Crystals of space group Amm2: Debye temperature, Poisson's ratio, Young's modulus and volume per atom from calculation

The Debye temperature, Poisson's ratio, Young's modulus and volume per atom shown for these 13 crystals of space group Amm2 are calculated values, obtained with PET-MAD-S 1.6 in UPET.

```
crystal,elastic Debye temperature (K),Poisson's ratio,Young's modulus (GPa),volume per atom (Å³)
VAlPb2O6,382,0.28,146,11.8
PtRu2W,421,0.26,404,14.5
TaWSi2Ge2,483,0.17,325,14.7
NbAlRu,405,0.33,192,15.5
Hf3Ti3Si4,434,0.21,217,16.6
InAg7Au2Sn2,149,0.41,43,19.3
Sc4Zr2VTe2,306,0.27,95,22.4
Zn4In2CuAgSe8,231,0.33,59,24.4
Ge7Pb,247,0.28,72,25.3
Al3In3Sb2AsP3,298,0.27,80,25.9
AlIn3SbP3,278,0.30,74,26.5
SrCa3Zn2P4,268,0.32,44,26.8
SrCa3Zn2As4,214,0.33,38,28.9
```

Sorting the table by Young's modulus reveals a broad trend: crystals with a higher Young's modulus mostly have a smaller volume per atom. Al3In3Sb2AsP3 and InAg7Au2Sn2 do not fit the pattern. The Young's modulus of Al3In3Sb2AsP3, 80 GPa, is higher than that of InAg7Au2Sn2, 43 GPa, but its volume per atom is larger: 25.9 Å³ versus 19.3 Å³. The same holds for TaWSi2Ge2 compared with VAlPb2O6. Although TaWSi2Ge2 has a higher Young's modulus (325 GPa versus 146 GPa), its volume per atom of 14.7 Å³ is larger than the value of 11.8 Å³ for VAlPb2O6. No other crystal in the table reaches the volume per atom of SrCa3Zn2As4, 28.9 Å³, and none falls below that of VAlPb2O6, 11.8 Å³.